Calculated formation energy, density of states near the Fermi level and mean nearest-neighbour distance are given for 15 crystals that contain antimony. The calculations used r2SCAN and were run in the unnamed code. The column of mean atomic mass is included for reference and is determined by composition alone.

```json
[
  {"crystal": "Ti3SbO2", "structure": "P-3m1", "formation energy (eV/atom)": -1.6939, "DOS within 0.2 eV of the Fermi level (states/eV per atom)": 0.79, "mean atomic mass (u)": 50, "mean nearest-neighbour distance (Å)": 2.2645},
  {"crystal": "NbSn2SbO6", "structure": "Pmm2", "formation energy (eV/atom)": -1.5576, "DOS within 0.2 eV of the Fermi level (states/eV per atom)": 0.23, "mean atomic mass (u)": 55, "mean nearest-neighbour distance (Å)": 2.0231},
  {"crystal": "CaCuSb", "structure": "P6_3/mmc", "formation energy (eV/atom)": -0.7903, "DOS within 0.2 eV of the Fermi level (states/eV per atom)": 0.12, "mean atomic mass (u)": 75, "mean nearest-neighbour distance (Å)": 2.8008},
  {"crystal": "Li2PtSb", "structure": "F-43m", "formation energy (eV/atom)": -0.7339, "DOS within 0.2 eV of the Fermi level (states/eV per atom)": 0.29, "mean atomic mass (u)": 83, "mean nearest-neighbour distance (Å)": 2.7316},
  {"crystal": "CrWSbO", "structure": "P4/nmm", "formation energy (eV/atom)": -0.6819, "DOS within 0.2 eV of the Fermi level (states/eV per atom)": 0.37, "mean atomic mass (u)": 93, "mean nearest-neighbour distance (Å)": 2.3629},
  {"crystal": "In2Au2PdSb", "structure": "R3m", "formation energy (eV/atom)": -0.1848, "DOS within 0.2 eV of the Fermi level (states/eV per atom)": 0.40, "mean atomic mass (u)": 142, "mean nearest-neighbour distance (Å)": 2.7261},
  {"crystal": "Al2SbP", "structure": "R-3m", "formation energy (eV/atom)": -0.1467, "DOS within 0.2 eV of the Fermi level (states/eV per atom)": 0.33, "mean atomic mass (u)": 52, "mean nearest-neighbour distance (Å)": 2.6262},
  {"crystal": "Cu3SbTe4", "structure": "I-42m", "formation energy (eV/atom)": -0.0902, "DOS within 0.2 eV of the Fermi level (states/eV per atom)": 0.30, "mean atomic mass (u)": 103, "mean nearest-neighbour distance (Å)": 2.5963},
  {"crystal": "Sb3Te2", "structure": "R-3m", "formation energy (eV/atom)": -0.0378, "DOS within 0.2 eV of the Fermi level (states/eV per atom)": 0.52, "mean atomic mass (u)": 124, "mean nearest-neighbour distance (Å)": 2.9939},
  {"crystal": "FeNiSb", "structure": "half-Heusler", "formation energy (eV/atom)": -0.0256, "DOS within 0.2 eV of the Fermi level (states/eV per atom)": 1.18, "mean atomic mass (u)": 79, "mean nearest-neighbour distance (Å)": 2.5303},
  {"crystal": "Mg6CuSb", "structure": "Amm2", "formation energy (eV/atom)": -0.0232, "DOS within 0.2 eV of the Fermi level (states/eV per atom)": 0.27, "mean atomic mass (u)": 41, "mean nearest-neighbour distance (Å)": 2.8417},
  {"crystal": "Al2In2Sb3As", "structure": "Imm2", "formation energy (eV/atom)": -0.0213, "DOS within 0.2 eV of the Fermi level (states/eV per atom)": 0.44, "mean atomic mass (u)": 90, "mean nearest-neighbour distance (Å)": 2.7510},
  {"crystal": "GaGeSbTe4", "structure": "I-4m2", "formation energy (eV/atom)": -0.0111, "DOS within 0.2 eV of the Fermi level (states/eV per atom)": 0.43, "mean atomic mass (u)": 111, "mean nearest-neighbour distance (Å)": 2.9160},
  {"crystal": "GaInSb2", "structure": "R-3m", "formation energy (eV/atom)": 0.0157, "DOS within 0.2 eV of the Fermi level (states/eV per atom)": 0.56, "mean atomic mass (u)": 107, "mean nearest-neighbour distance (Å)": 2.9191},
  {"crystal": "GaInSb2", "structure": "C2/m", "formation energy (eV/atom)": 0.0288, "DOS within 0.2 eV of the Fermi level (states/eV per atom)": 0.36, "mean atomic mass (u)": 107, "mean nearest-neighbour distance (Å)": 2.9146}
]
```

In general, the mean nearest-neighbour distance is larger where the formation energy is higher. The relation is a tendency, not a rule. The tendency does not hold for FeNiSb compared with CaCuSb. With a higher formation energy (−0.0256 eV/atom, against −0.7903 eV/atom for CaCuSb), FeNiSb has a smaller mean nearest-neighbour distance, 2.5303 Å against 2.8008 Å. In this table the mean nearest-neighbour distance is largest for Sb3Te2 and smallest for NbSn2SbO6, with values of 2.9939 Å and 2.0231 Å.